Table of density and lattice parameter a for crystals with the bcc structure

I calculated density and lattice parameter a for 8 crystals with the bcc structure with RPBE, using VASP. The results are collected in the table below.

| crystal | density (g/cm³) | a (Å) |
|---|---|---|
| K | 0.81 | 5.437 |
| Ba | 3.30 | 5.169 |
| Tl | 10.07 | 4.070 |
| Bi | 10.69 | 4.019 |
| Ge | 6.08 | 3.410 |
| Ta | 16.11 | 3.341 |
| Pt | 20.16 | 3.179 |
| Ir | 20.92 | 3.125 |

Crystals with a larger lattice parameter a mostly have a lower density. This does not hold for Tl and Ge. Although Tl has the larger lattice parameter a (4.070 Å against 3.410 Å), its density of 10.07 g/cm³ is higher than that of Ge, 6.08 g/cm³. The largest lattice parameter a in the table belongs to K (5.437 Å), the smallest to Ir (3.125 Å). Volumes from RPBE usually come out slightly larger than measured, which makes the densities slightly too low.